Calculated surface energy and mean nearest-neighbour distance of films with (010) faces

The table lists the surface energy and mean nearest-neighbour distance of 8 films with (010) faces, calculated with SevenNet-l3i5 in SevenNet.

<table>
<tr><th>crystal</th><th>crystal structure</th><th>film</th><th>surface energy (J/m²)</th><th>mean nearest-neighbour distance (Å)</th></tr>
<tr><td>Si2N2O(010)</td><td>Cmc2_1</td><td>11.1 Å</td><td>2.08</td><td>1.6583</td></tr>
<tr><td>NiMo2B2(010)</td><td>Immm</td><td>4.5 Å</td><td>2.52</td><td>2.0077</td></tr>
<tr><td>Mo2C(010)</td><td>Pbcn</td><td>9.1 Å</td><td>3.23</td><td>2.0556</td></tr>
<tr><td>FeSe2(010)</td><td>Pnnm</td><td>8.7 Å</td><td>0.89</td><td>2.3360</td></tr>
<tr><td>NiGe(010)</td><td>Pnma</td><td>3.5 Å</td><td>0.76</td><td>2.3524</td></tr>
<tr><td>NiPdGe2(010)</td><td>Pmc2_1</td><td>6.0 Å</td><td>1.34</td><td>2.3970</td></tr>
<tr><td>Ga2InAsP2(010)</td><td>Cm</td><td>8.0 Å</td><td>0.60</td><td>2.4058</td></tr>
<tr><td>PdGe(010)</td><td>Pnma</td><td>5.3 Å</td><td>0.79</td><td>2.5193</td></tr>
</table>

PdGe(010) has the largest mean nearest-neighbour distance in the table, 2.5193 Å. The smallest value, 1.6583 Å, belongs to Si2N2O(010). The mean nearest-neighbour distance tends to fall as the surface energy rises across the table. Mo2C(010) departs from this tendency: its surface energy is higher than that of Si2N2O(010) (3.23 J/m² against 2.08 J/m²), yet its mean nearest-neighbour distance is larger (2.0556 Å against 1.6583 Å).